This table gives mean nearest-neighbour distance and lattice parameter b for 11 crystals of space group P2/m that contain tellurium. None of these values are measured. They come from r2SCAN+D3(BJ) calculations carried out in GPAW. Keep in mind that the mean atomic mass is taken from the formula and is not an outcome of the calculations.

<table>
<tr><th>crystal</th><th>mean atomic mass (u)</th><th>mean nearest-neighbour distance (Å)</th><th>b (Å)</th></tr>
<tr><td>TiPtTe2S2</td><td>94</td><td>2.5106</td><td>3.5918</td></tr>
<tr><td>Hf2TeSeS2</td><td>105</td><td>2.6169</td><td>3.7240</td></tr>
<tr><td>HfSnTe2S2</td><td>103</td><td>2.6832</td><td>3.7415</td></tr>
<tr><td>ZrHfTa2Te8</td><td>138</td><td>2.8324</td><td>3.8281</td></tr>
<tr><td>Ga4TeSe3</td><td>80</td><td>2.4663</td><td>3.8421</td></tr>
<tr><td>PtSnTe2S2</td><td>106</td><td>2.5313</td><td>3.8495</td></tr>
<tr><td>TaPtTe4</td><td>148</td><td>2.7256</td><td>3.8727</td></tr>
<tr><td>ZrTiTe4</td><td>108</td><td>2.8013</td><td>3.8796</td></tr>
<tr><td>TiPtTe4</td><td>126</td><td>2.7142</td><td>3.9371</td></tr>
<tr><td>HfSnTe4</td><td>135</td><td>2.8910</td><td>3.9591</td></tr>
<tr><td>HfPtTe4</td><td>147</td><td>2.7525</td><td>4.0023</td></tr>
</table>

The lattice parameter b and the mean atomic mass tend to go together in this table: a larger lattice parameter b usually comes with a higher mean atomic mass. Ga4TeSe3 and Hf2TeSeS2 go against this trend. Ga4TeSe3 has the larger lattice parameter b of the two (3.8421 Å against 3.7240 Å), yet its mean atomic mass (80 u) is lower than that of Hf2TeSeS2 (105 u). TaPtTe4 and ZrTiTe4 have nearly the same lattice parameter b (3.8727 Å and 3.8796 Å) but clearly different mean atomic masses: 148 u and 108 u. Of the crystals in the table, 4 contain sulfur. Their mean lattice parameter b is 3.7267 Å, while the others average 3.9030 Å.